Table of formation energy and minimum optical phonon frequency for crystals of space group P4/mmm

Here are 9 crystals of space group P4/mmm with their formation energy and minimum optical phonon frequency. The values were calculated with PBEsol, using SIESTA 5.4.2.

```
crystal,formation energy (eV/atom),min. optical phonon at Γ (cm⁻¹)
AgHg2N,0.79,-68.68
Li3La,0.30,-125.19
MgSnTe2,-0.55,44.11
NaSnIBr2,-1.08,-61.14
KRu2BiO6,-1.26,-49.30
Ti2CN,-1.62,299.42
LiAgF2,-1.85,-205.51
TaAlSn2O6,-2.27,-100.56
Ba2AlSbO6,-2.53,113.22
```

Knowing the formation energy of a crystal here tells you little about its minimum optical phonon frequency. AgHg2N has the highest formation energy in the table, at 0.79 eV/atom. The lowest formation energy belongs to Ba2AlSbO6, at -2.53 eV/atom. One point about the table: the negative entries are imaginary frequencies, written with a minus sign. If any are present, the structure is not stable in its current form. Calculations of this sort don't establish that each crystal can be made, and some of them exist only on paper.